Computed Young's modulus, longitudinal speed of sound, density and bulk modulus in crystals that contain silicon

The following 11 crystals that contain silicon are listed with their Young's modulus, longitudinal speed of sound, density and bulk modulus, as calculated with PET-OMat-S in the program UPET.

| crystal | Young's modulus (GPa) | longitudinal speed of sound (km/s) | density (g/cm³) | bulk modulus (GPa) |
|---|---|---|---|---|
| Si3Sn3N8 (R3) | 208.9 | 7.3 | 5.3 | 171 |
| Li9Si4 (P6_3/mmc) | 70.7 | 7.2 | 1.5 | 39 |
| TiNbCoSi2 (I-4m2) | 181.0 | 6.7 | 5.8 | 170 |
| Ti4Si3Ge (P2/m) | 141.5 | 6.4 | 4.8 | 122 |
| TaNi6Si4 (P-6m2) | 197.4 | 6.0 | 8.1 | 194 |
| NiPdSi2 (Pmm2) | 143.1 | 5.7 | 7.1 | 160 |
| Si5Ge6Sn (Pmm2) | 114.1 | 5.6 | 4.2 | 66 |
| CoPd2PtSi4 (Pm) | 172.6 | 5.4 | 8.4 | 160 |
| HfTi2Ni2Si3 (Pm) | 129.9 | 5.3 | 6.7 | 125 |
| CoRuSi (half-Heusler) | 86.9 | 5.2 | 7.5 | 166 |
| Pt3SiGe (Cmcm) | 145.8 | 4.2 | 14.3 | 177 |

There is a tendency for a higher density to go with a higher bulk modulus. The trend does not hold everywhere. Compared with Si3Sn3N8, CoPd2PtSi4 has a higher density (8.4 g/cm³ against 5.3 g/cm³), but its bulk modulus is lower (160 GPa against 171 GPa). The highest density in the table belongs to Pt3SiGe (14.3 g/cm³), the lowest to Li9Si4 (1.5 g/cm³).